Table of ionisation energy and band gap: films that contain arsenic

Below are 12 films that contain arsenic. Their ionisation energy and band gap come from PBEsol+D3 calculations run in GPAW. The crystal structures were relaxed beforehand with PBEsol, a different method from the one used for these values.

| crystal | crystal structure | film | ionisation energy (eV) | band gap (eV) |
|---|---|---|---|---|
| Ga5As3P2(010) | Cm | 3.9 Å | 5.383 | 1.639 |
| AlAs(10-10) | – | 14 Å, As at the surface | 5.365 | 1.404 |
| MgGeAs2(010) | Pna2_1 | 8.4 Å | 5.243 | 1.056 |
| Ga3AsP2(11-20) | P3m1 | 7.8 Å | 5.240 | 1.055 |
| BAs(110) | zinc blende | 6.8 Å | 5.150 | 0.447 |
| AlGaInAs3(11-20) | P3m1 | 6.2 Å | 5.141 | 0.289 |
| AlGa2In3As3P3(010) | Cm | 12.2 Å | 4.973 | 0.990 |
| Al4As3N(10-10) | – | 14 Å, N at the surface | 4.826 | 0.909 |
| In2SbAs(110) | – | 9 Å, As at the surface | 4.741 | 0.643 |
| Al2BAs3(010) | – | 11 Å, As at the surface | 4.630 | 0.520 |
| Al4SbAs3(10-10) | – | 14 Å, Sb at the surface | 4.500 | 0.652 |
| In2BAs3(11-20) | P3m1 | 6.0 Å | 4.490 | 0.343 |

No crystal here has a band gap above that of Ga5As3P2(010), which is 1.639 eV, and none has one below that of AlGaInAs3(11-20), which is 0.289 eV. In most cases a crystal whose band gap is larger than another's also has an ionisation energy that is higher. One case against the tendency: Al4SbAs3(10-10) has a band gap of 0.652 eV and AlGaInAs3(11-20) one of 0.289 eV, but the ionisation energy of Al4SbAs3(10-10) (4.500 eV) is lower than that of AlGaInAs3(11-20) (5.141 eV). The tendency also breaks for Al4As3N(10-10) and BAs(110). The band gap is larger for Al4As3N(10-10) (0.909 eV) than for BAs(110) (0.447 eV), yet the ionisation energy is lower for Al4As3N(10-10) (4.826 eV) than for BAs(110) (5.150 eV). Split by whether they contain phosphorus, the crystals give mean band gaps of 1.228 eV (the 3 that do) and 0.696 eV (the rest).